## Calculated elastic constant C11 and lattice parameter a of crystals of space group P4/m

For 9 crystals of space group P4/m, we calculated the elastic constant C11 and lattice parameter a using PET-MAD-S 1.6 as implemented in UPET, and the results are collected here. The mean atomic mass is set by the formula, not by the calculations.

\begin{tabular}{lrrr}
\hline
crystal & C11 (GPa) & mean atomic mass (u) & a (Å) \\
\hline
Na2CuSbI6 & 30.33 & 99.27 & 7.8835 \\
LuYP4C4 & 102.13 & 43.58 & 6.7271 \\
MgTi11Si8 & 269.97 & 38.78 & 6.6645 \\
Ta2Ga3 & 195.08 & 114.21 & 6.2537 \\
Li2WPbO6 & 192.93 & 50.09 & 5.5014 \\
Li2HfWO6 & 232.56 & 47.22 & 5.4014 \\
Li2TiWO6 & 244.88 & 34.16 & 5.2653 \\
Li2WGeO6 & 281.39 & 36.63 & 5.1574 \\
Li2WSiO6 & 328.62 & 32.18 & 5.0257 \\
\hline
\end{tabular}

Li2WSiO6 shows the highest elastic constant C11 in the table, at 328.62 GPa, while Na2CuSbI6 shows the lowest, at 30.33 GPa. Crystals with a higher elastic constant C11 tend to have a smaller lattice parameter a. The trend does not hold for MgTi11Si8 and Li2WPbO6. Although MgTi11Si8 has the higher elastic constant C11 (269.97 GPa versus 192.93 GPa), its lattice parameter a of 6.6645 Å is larger than the 5.5014 Å of Li2WPbO6. The 5 crystals that contain lithium have a mean elastic constant C11 of 256.08 GPa, compared with 149.38 GPa for the rest.